For 17 crystals of four elements we calculated the density, volume per atom and formation energy with PBEsol, using VASP. The results are collected in the table below. The mean atomic mass is listed for reference only. It is taken from the formula and was not calculated.

```
crystal     structure  mean atomic mass (u)  density (g/cm³)  volume per atom (Å³)  formation energy (eV/atom)
ZnAg2SiTe4        I-4                   102             5.87                28.966                     −0.1320
AuSbSeS           R3m                   107             6.36                28.063                     −0.0500
MgZnHg2Se4         C2                   101             6.32                26.492                     −0.5521
InAgSeS            Cc                    83             5.44                25.473                     −0.3994
GaIn3As2P2       P3m1                    78             5.11                25.423                     −0.2064
AlAgHg2S4       I-42m                    83             6.00                22.997                     −0.4604
Mg4SbBr2N       I-4m2                    49             3.91                20.827                     −0.7368
ZrHfTi2S8        P422                    52             4.54                18.943                     −1.2350
Mn2NiPtSb2      P-62m                   101            10.04                16.745                      0.0119
La4InCuO8        C2/m                    62             6.96                14.696                     −2.6847
BaSrZr2O6      P4/mmm                    50             5.80                14.416                     −3.3795
NbW2Si5Ge        I4mm                    75             8.91                13.948                     −0.4374
Ru2W2Si7Ge         Pm                    70             8.66                13.403                     −0.3685
Hf2TiSnO8          Cm                    54             6.83                13.205                     −3.0166
Ta2NbV3N6        P31m                    58             8.24                11.609                     −0.9437
Ta2NbWO8         Imm2                    64             9.19                11.545                     −2.4956
Ti2VMo2N5        I4mm                    41             7.21                 9.407                     −1.1471
```

Of the crystals listed, ZnAg2SiTe4 has the largest volume per atom (28.966 Å³) and Ti2VMo2N5 has the smallest volume per atom (9.407 Å³). The table shows a positive tendency between mean atomic mass and volume per atom. A higher mean atomic mass mostly comes with a larger volume per atom. Ru2W2Si7Ge and Mg4SbBr2N go against this tendency. The mean atomic mass of Ru2W2Si7Ge (70 u) is higher than that of Mg4SbBr2N (49 u), yet its volume per atom (13.403 Å³) is smaller than the volume per atom of Mg4SbBr2N (20.827 Å³). For the 3 crystals that contain selenium, the mean volume per atom comes to 26.676 Å³. For all others it comes to 16.866 Å³. ZnAg2SiTe4 and Mn2NiPtSb2 are close in mean atomic mass, at 102 u and 101 u, while their volume per atom differs noticeably: 28.966 Å³ for ZnAg2SiTe4, 16.745 Å³ for Mn2NiPtSb2.